Below are the calculated volume per atom and minimum optical phonon frequency of 11 crystals of space group Amm2. All values were obtained with PBEsol in the unnamed plane-wave code.

<table>
<tr><th>crystal</th><th>volume per atom (Å³)</th><th>min. optical phonon at Γ (cm⁻¹)</th></tr>
<tr><td>ZrGeO3</td><td>13.99</td><td>−228</td></tr>
<tr><td>BaSn2PbO6</td><td>13.87</td><td>−35</td></tr>
<tr><td>SrTi2PbO6</td><td>12.06</td><td>30</td></tr>
<tr><td>Al3InSb4</td><td>30.43</td><td>35</td></tr>
<tr><td>Pd5PtSi3</td><td>13.98</td><td>51</td></tr>
<tr><td>Al2In2AsP3</td><td>23.36</td><td>53</td></tr>
<tr><td>Al3InP4</td><td>21.59</td><td>65</td></tr>
<tr><td>MgHfTiO5</td><td>12.26</td><td>83</td></tr>
<tr><td>TiNbGe2</td><td>16.19</td><td>90</td></tr>
<tr><td>SrZrSi2</td><td>21.89</td><td>133</td></tr>
<tr><td>VWSi2Ge2</td><td>13.79</td><td>137</td></tr>
</table>

Sorting by the volume per atom does not bring the minimum optical phonon frequency into any recognizable order. Crystals that contain oxygen, 4 in number, average a minimum optical phonon frequency of −38 cm⁻¹. The rest average 81 cm⁻¹. In the table of phonon frequencies, a negative value represents an imaginary frequency, which indicates that the structure is not stable in this form.